**Calculated mean nearest-neighbour distance, density and formation energy of crystals that contain molybdenum**

Listed below are 15 crystals that contain molybdenum together with their mean nearest-neighbour distance, density and formation energy, as calculated with PBEsol in VASP. The mean atomic mass column needs no calculation, since it is fixed by the formula of each crystal.

```
crystal    structure  mean nearest-neighbour distance (Å)  density (g/cm³)  mean atomic mass (u)  formation energy (eV/atom)
CoWMo2Si8       Immm                                 2.53              7.0                 54.95                       -0.42
CrMoCN            Cm                                 1.98              7.6                 43.49                       -0.22
Nb2WMoO8        Pmmm                                 1.99              7.3                 49.47                       -2.30
IrMo       CsCl type                                 2.69             15.9                144.09                        0.34
ReMoO6        P4/mbm                                 1.88              5.8                 47.27                       -1.82
ZrHfMo4N6       C2/m                                 2.13              9.6                 61.46                       -0.87
ReW2Mo          Ama2                                 2.56             17.4                162.46                        0.02
Li12WMoN8      P-4m2                                 1.96              3.7                 21.60                       -0.84
MoSb2           Pnnm                                 2.69              8.2                113.16                        0.16
Mo3O           P-31c                                 2.16              9.6                 75.96                       -0.33
W2Mo       CdI2 type                                 2.73             16.4                154.54                        0.00
MoSnS5        Pmn2_1                                 2.25              3.3                 53.57                       -0.15
HfMoO4            Pc                                 2.03              8.7                 56.41                       -2.70
Al2Mo      CdI2 type                                 2.60              5.6                 49.97                       -0.14
AgMo          P4/nmm                                 2.67             10.4                101.91                        0.41
```

As a rule, crystals with a larger mean nearest-neighbour distance also tend to have a higher formation energy, though the tendency is not strict. Compare ZrHfMo4N6 with CrMoCN. Although ZrHfMo4N6 has the larger mean nearest-neighbour distance (2.13 Å versus 1.98 Å), its formation energy of -0.87 eV/atom is lower than that of CrMoCN, which is -0.22 eV/atom.